## Calculated minimum direct gap and formation energy of crystals of space group C222_1

The following table holds calculated values of the minimum direct gap and formation energy for 10 crystals of space group C222_1. The calculations were done with PBEsol in GPAW.

```
crystal     minimum direct gap (eV)  formation energy (eV/atom)
Si3GeC2                       0.231                        0.17
AlGa2Sb3                      0.496                       -0.13
K4ZnBi2                       0.501                       -0.35
K4ZnSb2                       1.022                       -0.40
K4ZnAs2                       0.888                       -0.41
NaLiAl2Se4                    2.528                       -0.99
SiCO4                         6.398                       -1.86
AlPO4                         5.564                       -2.62
Sc3TaO7                       3.510                       -3.34
Lu3TaO7                       3.364                       -3.40
```

Where the minimum direct gap is larger, the formation energy is mostly lower. An exception is seen with SiCO4 and Lu3TaO7: SiCO4 has the larger minimum direct gap (6.398 eV against 3.364 eV), yet its formation energy (-1.86 eV/atom) is higher than that of Lu3TaO7 (-3.40 eV/atom). When one element is exchanged for heavier members of the same group, as in K4ZnAs2 -0.41 eV/atom, K4ZnSb2 -0.40 eV/atom, K4ZnBi2 -0.35 eV/atom, the formation energy rises at each step. Averaged over the 4 crystals that contain oxygen, the formation energy comes to -2.81 eV/atom. The other crystals give a mean of -0.35 eV/atom. The formation energy ranges from -3.40 eV/atom for Lu3TaO7 to 0.17 eV/atom for Si3GeC2.